Formation energy and density of states near the Fermi level computed for crystals that contain tin

Calculations with revPBE in SIESTA 5.4.2 yielded the formation energy and density of states near the Fermi level of 17 crystals that contain tin, which are listed below.

```
crystal             formation energy (eV/atom)  DOS within 0.2 eV of the Fermi level (states/eV per atom)
Si3Sn (Pmma)                              0.11                                                       0.14
Si2GeSn (P3m1)                            0.17                                                       0.20
Ge3Sn3C2 (R3m)                            0.51                                                       0.22
GeSnPb2 (P3m1)                            0.20                                                       0.23
GaCuAg5Sn (Pmm2)                          0.02                                                       0.28
Zn5Sn (R32)                               0.15                                                       0.28
Cu2AgSn (P2_1/m)                          0.06                                                       0.28
PdSn4 (Ccce)                             -0.17                                                       0.35
CuPdSn8 (C222)                           -0.05                                                       0.44
InAuSn3 (Cc)                             -0.03                                                       0.44
AuPdSn8 (C222)                           -0.10                                                       0.45
AgPdSn8 (C222)                           -0.05                                                       0.46
LuGaSn (Imma)                            -0.28                                                       0.52
LuInSn (Imma)                            -0.14                                                       0.52
Ni3Cu2AgSn2 (Pmm2)                        0.04                                                       0.63
Zr2GeSn (P3m1)                            0.00                                                       0.75
Nb3Sn (Pm-3n)                            -0.13                                                       1.51
```

Among the crystals considered, Ge3Sn3C2 has the highest formation energy (0.51 eV/atom) and LuGaSn the lowest (-0.28 eV/atom). The density of states near the Fermi level tends to be lower where the formation energy is higher, although the trend is not strict.

One departure from the trend involves Ni3Cu2AgSn2 and PdSn4: Ni3Cu2AgSn2 has the higher formation energy of the two (0.04 eV/atom versus -0.17 eV/atom) but the higher density of states near the Fermi level (0.63 states/eV per atom versus 0.35 states/eV per atom). Zr2GeSn and AuPdSn8 likewise do not follow the tendency. With 0.00 eV/atom, the formation energy of Zr2GeSn is higher than the -0.10 eV/atom of AuPdSn8, but its density of states near the Fermi level (0.75 states/eV per atom) is higher than that of AuPdSn8 (0.45 states/eV per atom). Averaged over the 4 crystals that contain germanium, the formation energy is 0.22 eV/atom, and over the others -0.04 eV/atom.